# Point defects in crystals that contain zirconium: change in volume per atom and distance to the site's neighbours

The table below lists the change in volume per atom and distance to the site's neighbours of 11 point defects in crystals that contain zirconium. All values were calculated with r2SCAN in the unnamed code.

```
crystal   crystal structure                                                            defect  change in volume (%)  mean distance to neighbours (Å)
ZrHfH4                 Imma                                        Ta-doped, cell of 24 atoms                −2.286                             1.97
Zr2InC             P6_3/mmc                                        Ga-doped, cell of 32 atoms                −0.871                             3.24
Zr5Ge3             P6_3/mcm                                        Ti-doped, cell of 32 atoms                −0.739                             3.23
Zr2As3P                  Pm                                                            25% Hf                −0.544                             2.81
Zr3Ta2C5               R-3m                                                              5% N                −0.390                             2.32
Zr4Hf                 P-6m2                                                           16.7% Y                 1.119                             3.27
ZrHfC2                 R-3m                                        Cl-doped, cell of 64 atoms                 1.299                             2.52
Zr2CN                  Pmmm  S-doped, +3% biaxial strain in the (100) plane, cell of 32 atoms                 1.389                             2.52
ZrTiSi4                Amm2                                        Sb-doped, cell of 30 atoms                 2.286                             2.85
Zr2InN             P6_3/mmc                                                           12.5% P                 2.910                             2.45
ZrO2                 Pca2_1                                                          12.5% Ca                 3.237                             2.37
```

The distance to the site's neighbours runs from 1.97 Å for Ta-doped ZrHfH4 up to 3.27 Å for Zr4Hf with 16.7% Y. In this table, the distance to the site's neighbours and the change in volume per atom are not related in any clear way. For Zr2As3P with 25% Hf, the distance to the site's neighbours is 2.81 Å and the change in volume per atom is −0.544 %. For Sb-doped ZrTiSi4, the distance to the site's neighbours is close at 2.85 Å, but the change in volume per atom is clearly different at 2.286 %.